**Films with (111) faces: electron affinity, band gap and ionisation energy**

Listed below are 7 films with (111) faces with their electron affinity, band gap and ionisation energy, as obtained from HSE06 calculations in VASP. Structures: relaxed with PBE prior to the calculations reported here.

\begin{tabular}{lrrrrr}
\hline
crystal & crystal structure & film & electron affinity (eV) & band gap (eV) & ionisation energy (eV) \\
\hline
Ge(111) & diamond & 16.6 Å, H-capped & 3.90 & 0.84 & 4.739 \\
Ag2O(111) & Pn-3m & 5.6 Å & 4.49 & 1.58 & 6.069 \\
Si(111) & diamond & 12.6 Å, H-capped & 3.50 & 1.66 & 5.166 \\
Cu2O(111) & Pn-3m & 7.4 Å & 3.91 & 1.88 & 5.793 \\
Rb2SnBr6(111) & Fm-3m & 6.4 Å & 4.53 & 2.77 & 7.301 \\
Cs2TeCl6(111) & Fm-3m & 6.2 Å & 3.01 & 3.71 & 6.723 \\
PbF2(111) & fluorite & 6.9 Å & 1.82 & 5.80 & 7.619 \\
\hline
\end{tabular}

The highest ionisation energy in the table belongs to PbF2(111) (7.619 eV), the lowest ionisation energy to Ge(111) (4.739 eV). A larger band gap mostly goes with a higher ionisation energy in this set. The tendency does not hold in every case. Compare Si(111) and Ag2O(111): the former has the larger band gap (1.66 eV against 1.58 eV), but its ionisation energy is lower (5.166 eV against 6.069 eV).